For 7 crystals of space group Cm that contain phosphorus we compute the band gaps with AM05, using VASP, and collect the results in the table below. Before these calculations, we relax the crystal structures with PBE. Unlike the other columns, the mean atomic mass requires no calculation, since the formula determines it.

| crystal | mean atomic mass (u) | band gap (eV) |
|---|---|---|
| AlGa4Sb3AsP | 77.7 | 0.2 |
| GaIn3P4 | 67.3 | 0.5 |
| AlGa5P6 | 46.8 | 1.6 |
| Nb3AsP2 | 69.3 | 0.0 |
| AlB5P6 | 22.2 | 0.9 |
| AlIn5P6 | 65.6 | 0.8 |
| Al2GaAs2P | 50.8 | 1.4 |

Among these crystals, AlGa5P6 has the largest band gap, 1.6 eV, and Nb3AsP2 the smallest, 0.0 eV. The mean atomic mass and the band gap largely run against each other: where the mean atomic mass is higher, the band gap is usually smaller. Compare AlGa4Sb3AsP with Nb3AsP2. The mean atomic mass of AlGa4Sb3AsP is higher (77.7 u against 69.3 u), while its band gap is larger (0.2 eV against 0.0 eV).